6 crystals of three elements listed. Their mean nearest-neighbour distance, density and lattice thermal conductivity at 300 K were calculated with PET-OMat-S+D3(BJ), run in UPET. Mean atomic mass was taken from the chemical formula. No calculation involved.

| crystal | mean nearest-neighbour distance (Å) | mean atomic mass (u) | density (g/cm³) | lattice thermal conductivity at 300 K (W/(m K)) |
|---|---|---|---|---|
| TiCoSb (half-Heusler) | 2.5195 | 76.19 | 7.707 | 26.60 |
| TiCoAs (half-Heusler) | 2.3986 | 60.57 | 7.102 | 31.79 |
| ZnCd3Te4 (P-43m) | 2.7186 | 114.13 | 5.748 | 3.88 |
| SiGeO4 (Cmmm) | 1.8135 | 27.45 | 5.232 | 48.93 |
| AuSi2P3 (Imm2) | 2.2589 | 57.68 | 5.089 | 9.16 |
| CaMg2As2 (P-3m1) | 2.7107 | 47.71 | 3.500 | 6.87 |

Trend: higher lattice thermal conductivity at 300 K, smaller mean nearest-neighbour distance. It holds for most rows, not all. One case that does not fit: TiCoSb against AuSi2P3. The lattice thermal conductivity at 300 K of TiCoSb is higher (26.60 W/(m K) against 9.16 W/(m K)). Its mean nearest-neighbour distance is larger (2.5195 Å against 2.2589 Å).